Table: volume per atom, density and elastic constant C33 of crystals of space group P-6m2

This table holds volume per atom, density and elastic constant C33 of 10 crystals of space group P-6m2, each computed with PET-OMAD-S using UPET.

| crystal | volume per atom (Å³) | density (g/cm³) | C33 (GPa) |
|---|---|---|---|
| Sc2TaNbN4 | 10.560 | 8.251 | 484 |
| Hf2NbMoN4 | 10.702 | 11.674 | 457 |
| Ta2NbCN2 | 10.858 | 12.612 | 661 |
| Zr5MoN6 | 11.359 | 7.749 | 419 |
| Zr3HfN4 | 11.632 | 9.068 | 453 |
| Nb4PC2S | 13.371 | 7.120 | 319 |
| Al3InAg4 | 17.045 | 7.638 | 136 |
| Ba2Ag2TeC | 26.498 | 6.580 | 48 |
| Rb3Ag3Bi2 | 34.002 | 6.092 | 17 |
| CsSr2AsI2 | 39.252 | 4.490 | 41 |

In most cases a higher elastic constant C33 comes with a smaller volume per atom. Ta2NbCN2 and Sc2TaNbN4 run against this: Ta2NbCN2 has the higher elastic constant C33 (661 GPa against 484 GPa), yet its volume per atom is larger, 10.858 Å³ against 10.560 Å³.

Caveat: the calculations say nothing on whether all these crystals can be made, and some are paper crystals only.